Crystals that contain zirconium compared by band gaps

Values for band gaps of 9 crystals that contain zirconium come from LAK calculations run in VASP 6.6.1. The structures were relaxed with PBE beforehand. The mean atomic mass is not a computed result, it follows from the formula.

| crystal | structure | band gap (eV) | mean atomic mass (u) |
|---|---|---|---|
| ZrTiO4 | P2_12_12 | 3.198 | 33.8 |
| Zr3TiO8 | I-42m | 3.947 | 37.5 |
| ZrSi4C5 | R3m | 1.111 | 26.4 |
| ZrNbPb2O6 | P4/mmm | 0.000 | 69.5 |
| Ba2ZrPbO6 | P4/mmm | 0.557 | 66.9 |
| ZrMoN2 | P-3m1 | 0.000 | 53.8 |
| Lu2Zr3Al3 | Amm2 | 0.000 | 88.1 |
| SrZrO3 | cubic perovskite | 3.986 | 45.4 |
| Sr2ZrTiO6 | P4/mcc | 3.111 | 41.0 |

Mean band gap: 3.419 eV for the 3 crystals that contain titanium, 0.942 eV for the others. A larger band gap usually goes with a lower mean atomic mass. SrZrO3 and ZrSi4C5 go against this: SrZrO3 has the larger band gap (3.986 eV vs 1.111 eV), yet its mean atomic mass is higher (45.4 u vs 26.4 u).